Density, minimum direct gap and volume per atom of crystals that contain sulfur, calculated values

For 8 crystals that contain sulfur, we calculated the density, minimum direct gap and volume per atom with r2SCAN+rVV10, using VASP. The results are given below. Unlike the other columns, the mean atomic mass is derived from the formula rather than calculated.

```
crystal,density (g/cm³),minimum direct gap (eV),volume per atom (Å³),mean atomic mass (u)
PtS (P4_2/mmc),10.192,0.71,18.50,114
Pb4Se3S (P4/mmm),8.026,0.52,28.39,137
HfS2 (P2_1/m),6.812,1.66,19.71,81
HfSeS (R3m),6.783,1.27,23.63,97
PbS2 (P6_3mc),6.193,0.54,24.25,90
Ge2BiSbS5 (P3m1),5.173,0.68,22.70,71
MgCd2S3 (Immm),4.953,1.21,19.29,58
HS (P4_12_12),1.746,3.99,15.73,17
```

The volume per atom mostly decreases as the minimum direct gap increases. The trend does not hold for HfS2 and PtS. Although the minimum direct gap of HfS2 is larger (1.66 eV compared with 0.71 eV), its volume per atom is larger, at 19.71 Å³ against 18.50 Å³. The largest minimum direct gap in the set belongs to HS, at 3.99 eV, while Pb4Se3S has the smallest minimum direct gap, at 0.52 eV.